This table lists 10 point defects in crystals that contain niobium. For each one it gives the distance to the site's neighbours and change in volume per atom. All values were calculated with PET-OMAD-S in UPET.

\begin{tabular}{lrrrr}
\hline
crystal & crystal structure & defect & mean distance to neighbours (Å) & change in volume (\%) \\
\hline
TiNbAlC & P-6m2 & 25\% Sn & 3.00 & 1.7 \\
NbAu2 & P6/mmm & Ta-doped, cell of 27 atoms & 2.96 & 0.0 \\
NbMo & CsCl type & 25\% Hf & 2.78 & 1.8 \\
TaNb3P4 & Cm & Hf-doped, cell of 24 atoms & 2.57 & 1.1 \\
NbMoN2 & Pmm2 & 25\% Sb & 2.37 & 4.7 \\
NbMo2CN2 & P-6m2 & P-doped, cell of 24 atoms & 2.31 & 3.5 \\
Ta4NbN5 & P-6m2 & 20\% C & 2.22 & 1.2 \\
NbWSiC & Pmm2 & 12.5\% N & 2.19 & -0.3 \\
NbC & rock salt & V-doped, cell of 32 atoms & 2.17 & -1.2 \\
NbSi7C8 & P3m1 & 14.3\% Ga & 1.98 & 2.6 \\
\hline
\end{tabular}

The distance to the site's neighbours doesn't tell you much about the change in volume per atom here. They aren't related in any clear way. Which crystal has the largest distance to the site's neighbours? That's TiNbAlC with 25% Sn, at 3.00 Å. The smallest belongs to NbSi7C8 with 14.3% Ga, at 1.98 Å.